The band gap and formation energy given here for 12 crystals that contain fluorine are computed values. They come from rev-vdW-DF2 calculations carried out with VASP.

```
crystal     structure  band gap (eV)  formation energy (eV/atom)
Ga2SbF          P-6m2            0.0                     −0.6458
MgAu2F12        P-4m2            1.3                     −1.3582
WPF             P-6m2            0.0                     −0.4341
TlSbPF            R3m            0.0                     −0.7887
CaSnI2F2         P4mm            2.1                     −2.3143
CuSn2SbF8        P4mm            1.7                     −2.0332
SnF2       P2_12_12_1            3.4                     −2.3741
Al2SbF          P-6m2            0.0                     −0.6467
SrSiS2F2       Pmn2_1            2.3                     −2.0739
NbAlF8           Amm2            4.2                     −3.2704
Cu2OF2           C2/m            0.0                     −1.1895
SnPbNF           Pmm2            0.0                     −0.6535
```

The formation energy of WPF is the highest in this set, at −0.4341 eV/atom. At the other end, NbAlF8 has a formation energy of −3.2704 eV/atom. In this table, the formation energy mostly falls as the band gap rises. A few crystals may depart from this. SrSiS2F2 and CaSnI2F2 run against this trend. SrSiS2F2 has the larger band gap (2.3 eV against 2.1 eV). Yet its formation energy is higher, at −2.0739 eV/atom against −2.3143 eV/atom.